The table below lists mean nearest-neighbour distance and net spin moment per atom for 7 crystals of space group Pmmm, calculated with PBE in SIESTA 5.4.2.

| crystal | mean nearest-neighbour distance (Å) | net moment per atom (μB) |
|---|---|---|
| MnFeNiPt | 2.63 | 1.863 |
| Fe4Co2AgAu | 2.50 | 1.807 |
| MnCoNiPd | 2.61 | 1.546 |
| Mn2Ni4PdPt | 2.61 | 1.250 |
| Ba2FeSnO6 | 2.15 | 0.386 |
| MnCdO2 | 2.32 | 0.000 |
| CdFeO2 | 2.29 | 0.000 |

- Sorting by mean nearest-neighbour distance roughly sorts by net spin moment per atom as well, with a larger mean nearest-neighbour distance usually meaning a larger net spin moment per atom.
- Compare Mn2Ni4PdPt with Fe4Co2AgAu: mean nearest-neighbour distance 2.61 Å against 2.50 Å, so Mn2Ni4PdPt has the larger mean nearest-neighbour distance. Its net spin moment per atom, 1.250 μB, is still smaller than the 1.807 μB of Fe4Co2AgAu.
- Mean net spin moment per atom: 0.129 μB for the 3 crystals that contain oxygen, 1.617 μB for the remaining ones.